**Crystals that contain silicon: estimated Vickers hardness and transverse speed of sound**

Calculations with PBEsol in the unnamed plane-wave code gave the estimated Vickers hardness and transverse speed of sound of the 9 crystals that contain silicon listed here.

| crystal | structure | estimated Vickers hardness (GPa) | transverse speed of sound (km/s) |
|---|---|---|---|
| SiGe4Sn3 | P-43m | 5.3 | 2.58 |
| Si4GeSn2C5 | Cm | 14.0 | 4.34 |
| Si2Ge3Sn | P3m1 | 6.5 | 3.06 |
| Si7Ge4Sn | Cm | 7.7 | 3.64 |
| Si4GeC5 | I-4m2 | 26.9 | 6.83 |
| Si3Ge3N8 | C2 | 18.3 | 5.07 |
| Si4Sn | C2/m | 7.5 | 3.81 |
| Si2Ge3Sn | Cmc2_1 | 7.1 | 3.17 |
| SiGe4 | R-3m | 7.9 | 3.32 |

Crystals with a higher transverse speed of sound mostly had a higher estimated Vickers hardness as well. Si4Sn and SiGe4 did not follow this tendency. Si4Sn had the higher transverse speed of sound of the two (3.81 km/s against 3.32 km/s), but its estimated Vickers hardness of 7.5 GPa was lower than the 7.9 GPa of SiGe4. At 6.83 km/s, Si4GeC5 showed the highest transverse speed of sound of the table. SiGe4Sn3 showed the lowest transverse speed of sound, at 2.58 km/s.